We calculated the formation energy, c-axis lattice thermal conductivity at 300 K and minimum direct gap of 13 crystals that contain magnesium with r2SCAN, using the unnamed code. The results are collected in the table.

| crystal | formation energy (eV/atom) | c-axis lattice thermal conductivity at 300 K (W/(m K)) | minimum direct gap (eV) |
|---|---|---|---|
| MgTiO3 (R3c) | -3.22 | 13 | 4.06 |
| Mg2SeS (I-42d) | -1.56 | 14 | 3.63 |
| Mg2Zn3SeS4 (I-4m2) | -1.21 | 9 | 2.96 |
| Mg2ZnCdS4 (P3m1) | -1.27 | 6 | 2.54 |
| MgZnO2 (P-4m2) | -2.23 | 35 | 2.52 |
| Mg2AlAgSe4 (I-42m) | -1.11 | 3 | 2.46 |
| Mg2ZnCdTe4 (P3m1) | -0.79 | 4 | 1.65 |
| MgHgTe2 (I-42d) | -0.62 | 1 | 1.24 |
| MgAg2SnS4 (I-42m) | -0.67 | 1 | 0.97 |
| MgCd4Te3Se2 (R3m) | -0.74 | 3 | 0.77 |
| Mg2Zn2TeS3 (P3m1) | -1.09 | 4 | 0.67 |
| MgAg2SnSe4 (I-42m) | -0.58 | 1 | 0.47 |
| MgHg4S5 (I-4m2) | -0.51 | 1 | 0.38 |

In most cases, the crystals with a higher formation energy are those with a lower c-axis lattice thermal conductivity at 300 K. Compare Mg2ZnCdTe4 with Mg2AlAgSe4. The formation energy of Mg2ZnCdTe4 is higher (-0.79 eV/atom against -1.11 eV/atom), while its c-axis lattice thermal conductivity at 300 K is higher (4 W/(m K) against 3 W/(m K)), contrary to the tendency.